In this section we turn to 21 crystals of space group C2/m, whose mean nearest-neighbour distance and density were calculated with LDA using SIESTA and are set out in the table below. The column of mean atomic masses is derived from the formulae and does not depend on the calculations.

| crystal | mean atomic mass (u) | mean nearest-neighbour distance (Å) | density (g/cm³) |
|---|---|---|---|
| Mg2CdC3N6 | 23.42 | 1.49 | 3.4 |
| Si3CO8 | 18.69 | 1.66 | 4.2 |
| In2Si2O7 | 36.16 | 1.72 | 5.1 |
| Al2O3 | 20.39 | 1.77 | 3.7 |
| SrHfH6 | 34.02 | 2.01 | 6.9 |
| ZrNb3N4 | 53.25 | 2.16 | 8.2 |
| Ge7C | 65.05 | 2.17 | 5.5 |
| Hf6C5 | 102.82 | 2.22 | 13.1 |
| Cd2HgF6 | 59.93 | 2.30 | 7.8 |
| PdPtSe2 | 114.86 | 2.44 | 10.2 |
| Li4NiPdAs4 | 49.26 | 2.50 | 4.9 |
| Hg3Os4Si3 | 144.69 | 2.52 | 14.5 |
| ZrSnS4 | 56.36 | 2.55 | 4.4 |
| ZrSn2S6 | 57.89 | 2.56 | 4.4 |
| TiSnSe4 | 80.41 | 2.59 | 5.8 |
| TiW4 | 156.65 | 2.69 | 17.0 |
| Se | 78.97 | 2.70 | 5.8 |
| HfPtTe4 | 147.33 | 2.75 | 9.1 |
| InTe | 121.21 | 2.85 | 6.8 |
| Pb2SeS | 131.36 | 2.97 | 8.2 |
| Sb4Te5Se | 120.40 | 3.01 | 6.5 |

The mean atomic mass and the mean nearest-neighbour distance tend to go together: where the mean atomic mass is higher, the mean nearest-neighbour distance is mostly larger as well. The tendency does not hold everywhere. Compared with ZrSnS4, Hf6C5 has the higher mean atomic mass (102.82 u against 56.36 u) but a mean nearest-neighbour distance that is smaller, 2.22 Å against 2.55 Å. The largest mean nearest-neighbour distance in the table belongs to Sb4Te5Se and the smallest to Mg2CdC3N6, the two values being 3.01 Å and 1.49 Å.